Crystals of space group Pc that contain nitrogen: lattice parameter a and formation energy

For 10 crystals of space group Pc that contain nitrogen, the lattice parameter a and formation energy were calculated with MACE-MPA-0 in MACE 0.3.16. The values are given below.

```
crystal       a (Å)  formation energy (eV/atom)
Mg2GeSnN4      5.40                      -0.506
AlGa2InAs2N2   6.22                      -0.304
MgZnSi2N4      5.05                      -1.050
Zn2SiGeN4      5.17                      -0.541
Li2GeSnN2O2    5.27                      -1.122
GaInAsN        6.37                      -0.026
TaNbN2         4.10                      -0.988
Ta2Nb4C3N3     5.97                      -0.624
Cd2SiSnN4      5.59                      -0.171
Mg2SiGeN4      5.13                      -0.938
```

Lattice parameter a: maximum for GaInAsN (6.37 Å), minimum for TaNbN2 (4.10 Å). Where the formation energy is higher, the lattice parameter a is mostly larger too. Mg2GeSnN4 and Ta2Nb4C3N3 run against this. Mg2GeSnN4 has the higher formation energy (-0.506 eV/atom against -0.624 eV/atom), but its lattice parameter a, 5.40 Å, is smaller than the 5.97 Å of Ta2Nb4C3N3.